**Density of states near the Fermi level and work function of films that contain silicon**

For 12 films that contain silicon, the density of states near the Fermi level and work function below were calculated with PW91 in VASP. Structure relaxation was done separately, with PBE.

```
crystal,crystal structure,film,DOS within 0.2 eV of the Fermi level (states/eV per atom),work function (eV)
ZrHfSi2(010),Pmc2_1,5.3 Å,1.1,4.012
BaScSiGe(010),–,"8 Å, Ge at the surface",1.0,3.339
TaSi2(0001),P6_222,6.6 Å,0.9,4.270
Ta2Si(101),I4/mcm,9.8 Å,0.9,4.023
Ti2SiGe3(100),C2,4.3 Å,0.8,4.481
VSi2(0001),P6_422,8.5 Å,0.7,4.165
MoSiGe(001),Cmcm,11.6 Å,0.6,4.254
Ta3Si4Ge2(001),C2,20.0 Å,0.6,4.356
Ni2SiGe(010),P2_1/m,6.8 Å,0.4,4.650
NiPdSiGe(100),Pmn2_1,5.2 Å,0.4,4.505
PdSi(100),Pnma,11.2 Å,0.4,4.885
NiSi(001),Pmmn,9.4 Å,0.3,4.188
```

- PdSi(100) has the largest work function in the table (4.885 eV), and BaScSiGe(010) has the smallest (3.339 eV).
- The density of states near the Fermi level tends to be lower where the work function is larger.
- One exception: Ti2SiGe3(100) has a larger work function than NiSi(001) (4.481 eV against 4.188 eV), while its density of states near the Fermi level is higher (0.8 states/eV per atom against 0.3 states/eV per atom).
- The density of states near the Fermi level of Ti2SiGe3(100) is 0.8 states/eV per atom, that of NiPdSiGe(100) 0.4 states/eV per atom, although their work function is nearly the same (4.481 eV against 4.505 eV).